**Minimum direct gap, effective hole mass and effective electron mass of crystals of three elements**

Here are 14 crystals of three elements, each with its minimum direct gap, effective hole mass and effective electron mass as calculated with rev-vdW-DF2 in VASP 6.6.1. Relaxation of the structures was done separately, with PBEsol.

```
crystal                minimum direct gap (eV)  hole mass (mₑ)  electron mass (mₑ)
Ga3AlAs4 (I-42m)                           0.7           0.104               0.042
ScIn5N6 (Cm)                               0.5           0.251               0.085
Ga2CS (R3m)                                1.1           0.277               0.319
KBiO2 (R-3m)                               1.7           2.116               0.347
Si3Ge3N8 (Pm)                              3.2           1.248               0.370
KAsO2 (R-3m)                               1.8           1.957               0.376
ZnPbTe2 (R3m)                              1.4           0.384               0.376
ZnPbSe2 (R3m)                              1.4           0.465               0.433
Si3GeO8 (Immm)                             3.9           1.275               0.435
Al2GaN3 (I4/mmm)                           3.5           0.745               0.470
ZnPbS2 (R3m)                               1.6           0.599               0.475
TiNiSi (half-Heusler)                      1.2           1.154               0.858
ScInN2 (Pmmn)                              2.0           0.579               0.870
NbVO5 (Cm)                                 1.9           2.133               1.312
```

As a rule, a larger effective hole mass comes with a larger minimum direct gap here, with some exceptions. Compare KBiO2 and Al2GaN3. The effective hole mass is 2.116 mₑ for KBiO2 and 0.745 mₑ for Al2GaN3, so KBiO2 has the larger effective hole mass. Still, its minimum direct gap of 1.7 eV is smaller than the 3.5 eV of Al2GaN3.

The largest minimum direct gap belongs to Si3GeO8 (3.9 eV), the smallest minimum direct gap to ScIn5N6 (0.5 eV). Crystals that contain silicon (3 of them) average 2.8 eV in minimum direct gap, against 1.6 eV for the remainder.